# Crystals of two elements, with calculated elastic constant C33, volume per atom and minimum direct gap

Calculations with WC in SIESTA gave the elastic constant C33, volume per atom and minimum direct gap of the 11 crystals of two elements listed here.

| crystal | structure | C33 (GPa) | volume per atom (Å³) | minimum direct gap (eV) |
|---|---|---|---|---|
| SrSe2 | I4/mcm | 74.8 | 27.09 | 1.36 |
| ZnSe | P4_2/mnm | 109.2 | 24.31 | 1.44 |
| ZnSe | wurtzite | 118.1 | 22.99 | 1.38 |
| SiGe | P-6m2 | 184.6 | 21.72 | 0.50 |
| MgS3 | P-42_1m | 20.8 | 21.72 | 1.44 |
| Si3Ge | P-4m2 | 141.5 | 21.04 | 0.58 |
| ZnS | P4_2/mnm | 137.5 | 20.73 | 2.40 |
| Li3P | P6_3/mmc | 101.6 | 14.84 | 2.13 |
| SnO2 | P4_2/mnm | 388.9 | 12.44 | 0.45 |
| HfO2 | rutile | 485.1 | 12.41 | 3.82 |
| HfO2 | P4_2/nmc | 332.9 | 10.90 | 4.63 |

A larger volume per atom mostly went together with a lower elastic constant C33. Not every crystal followed this tendency. SiGe, with a volume per atom of 21.72 Å³, had a larger volume per atom than Li3P (14.84 Å³), yet its elastic constant C33 of 184.6 GPa was higher than the 101.6 GPa of Li3P. For the 3 crystals that contain oxygen, the mean elastic constant C33 came to 402.3 GPa. The remaining crystals averaged 111.0 GPa.